Crystals that contain gallium: mean nearest-neighbour distance, density and minimum direct gap

Calculations with vdW-DF-cx in SIESTA 5.4.2 give the mean nearest-neighbour distance, density and minimum direct gap shown here. The set holds 7 crystals that contain gallium.

| crystal | structure | mean nearest-neighbour distance (Å) | density (g/cm³) | minimum direct gap (eV) |
|---|---|---|---|---|
| GaS | R-3m | 2.3676 | 3.85 | 1.5 |
| GaIn3O6 | R3 | 2.0654 | 6.95 | 1.3 |
| Ga3Os | P4_2/mnm | 2.4694 | 9.16 | 0.9 |
| GaAlAs2 | R3m | 2.4932 | 4.26 | 0.8 |
| Ga3Fe | P4_2/mnm | 2.3700 | 6.95 | 0.6 |
| GaAlSb2 | P-4m2 | 2.6821 | 4.75 | 0.5 |
| GaAlSb2 | Cm | 2.6776 | 4.75 | 0.4 |

In most cases, the minimum direct gap is smaller when the mean nearest-neighbour distance is larger. This is a tendency, not a law. One exception is GaS compared with GaIn3O6. The mean nearest-neighbour distance of GaS is larger (2.3676 Å against 2.0654 Å). Its minimum direct gap, 1.5 eV, is still larger than the 1.3 eV of GaIn3O6.